UPET 0.3.1 calculations at the PET-MAD-S 1.6 level supplied the density and mean nearest-neighbour distance of the 16 crystals that contain lanthanum collected here. Unlike the other columns, the mean atomic mass comes straight from the formula rather than from the calculations.

\begin{tabular}{lrrrr}
\hline
crystal & structure & density (g/cm³) & mean nearest-neighbour distance (Å) & mean atomic mass (u) \\
\hline
BaLaMg4 & F-43m & 3.3 & 3.3703 & 62.2 \\
LaScF6 & P2/m & 4.2 & 2.1915 & 37.2 \\
LaAsS3 & P2\_1/m & 4.5 & 2.3822 & 62.0 \\
LaHO & Fddd & 5.0 & 2.3968 & 52.0 \\
LaH2 & fluorite & 5.1 & 2.4566 & 47.0 \\
La2Ti2O7 & Cmc2\_1 & 5.8 & 1.9755 & 44.1 \\
La5Si3 & I4/mcm & 5.9 & 2.9956 & 97.4 \\
LaYCF & R-3m & 5.9 & 2.5463 & 64.7 \\
LaAs & rock salt & 6.1 & 3.0766 & 106.9 \\
La2MgTiO6 & P2\_1/c & 6.1 & 2.0585 & 44.6 \\
LaZn2 & Imma & 6.8 & 2.7760 & 89.9 \\
La2Ni7 & R-3m & 8.7 & 2.5393 & 76.5 \\
LaBi3 & Cu3Au type & 10.3 & 3.5260 & 191.5 \\
LaPb3 & Cu3Au type & 10.4 & 3.4992 & 190.1 \\
LaHg2 & P6/mmm & 11.3 & 3.0876 & 180.0 \\
La3AgIr8 & R3m & 15.3 & 2.7910 & 171.9 \\
\hline
\end{tabular}

Sorting the table by mean nearest-neighbour distance reveals a broad trend: crystals with a larger mean nearest-neighbour distance mostly have a higher mean atomic mass too. BaLaMg4 and La3AgIr8 do not fit the pattern. The mean nearest-neighbour distance of BaLaMg4, 3.3703 Å, is larger than that of La3AgIr8, 2.7910 Å, but its mean atomic mass is lower: 62.2 u versus 171.9 u. The mean nearest-neighbour distance of LaZn2 is 2.7760 Å, almost that of La3AgIr8, 2.7910 Å. Their mean atomic masses, 89.9 u and 171.9 u, are clearly apart. Across the table, mean nearest-neighbour distances run from 1.9755 Å for La2Ti2O7 to 3.5260 Å for LaBi3.